**Table of volume per atom and density for crystals that contain copper**

I ran MACE-MPA-0 calculations in MACE on 8 crystals that contain copper to get their volume per atom and density. The table gives the results. The mean atomic mass is determined by the formula and is not a computed result.

```
crystal,structure,volume per atom (Å³),mean atomic mass (u),density (g/cm³)
LiCuO2,P3m1,9.9,25.62,4.3
Sr2TlCuO5,P4/mmm,14.1,58.13,6.8
NaCu4S2O2,P3m1,14.4,41.48,4.8
InCu3O2,Pmma,15.5,56.24,6.0
Ga2Cu,P4/mmm,15.8,67.66,7.1
LaCuPO,P4/nmm,16.6,62.36,6.2
CaCu2S2,P-3m1,17.6,46.26,4.4
TlCu2Se2,I4/mmm,21.7,97.88,7.5
```

There is a tendency for the density to be higher in crystals whose mean atomic mass is higher, but it does not hold for every pair. LaCuPO does not fit this: its mean atomic mass is higher than that of Sr2TlCuO5 (62.36 u against 58.13 u), yet its density is lower (6.2 g/cm³ against 6.8 g/cm³). Although the atoms of LaCuPO are heavier than those of Sr2TlCuO5, LaCuPO is the less dense crystal. Its volume per atom, 16.6 Å³, is large enough compared with 14.1 Å³ to outweigh the extra mass. The highest density here belongs to TlCu2Se2, at 7.5 g/cm³. At the other end is LiCuO2, with 4.3 g/cm³.

Keep in mind that calculations of this kind do not establish that the crystals can be made. Some exist only on paper.